This table collects calculated values for 8 films with (001) faces. The properties shown are mean nearest-neighbour distance and surface energy, and every value comes from PET-MAD-S 1.6 calculations in UPET.

| crystal | crystal structure | film | mean nearest-neighbour distance (Å) | surface energy (J/m²) |
|---|---|---|---|---|
| FeSi(001) | P2_13 | 4.4 Å | 2.2983 | 2.709 |
| ZrVP(001) | Pnma | 7.8 Å | 2.5022 | 2.440 |
| TiSiGe(001) | C2/c | 10.9 Å | 2.5217 | 1.683 |
| RhSi(001) | P2_1/c | 7.7 Å | 2.3841 | 1.601 |
| Ti2NbN3(001) | I4/mmm | 19.2 Å | 2.1030 | 1.348 |
| TiN(001) | rock salt | 8.5 Å | 2.0451 | 1.305 |
| MgF2(001) | rutile | 13.7 Å | 1.9380 | 1.184 |
| ZnP2(001) | P4_32_12 | 13.8 Å | 2.2293 | 0.635 |

There is a tendency in the table: where the mean nearest-neighbour distance is larger, the surface energy is usually higher as well. It is a tendency, not a strict law, so some crystals may not follow it. TiSiGe(001) does not follow this pattern. Its mean nearest-neighbour distance of 2.5217 Å is larger than the 2.2983 Å of FeSi(001), yet its surface energy, 1.683 J/m², is lower than that of FeSi(001) (2.709 J/m²).

Of all the crystals in the table, FeSi(001) has the highest surface energy, at 2.709 J/m², and ZnP2(001) has the lowest surface energy, at 0.635 J/m². We can split the table into two groups. The 3 crystals that contain silicon have an average surface energy of 1.998 J/m², and the other crystals average 1.382 J/m².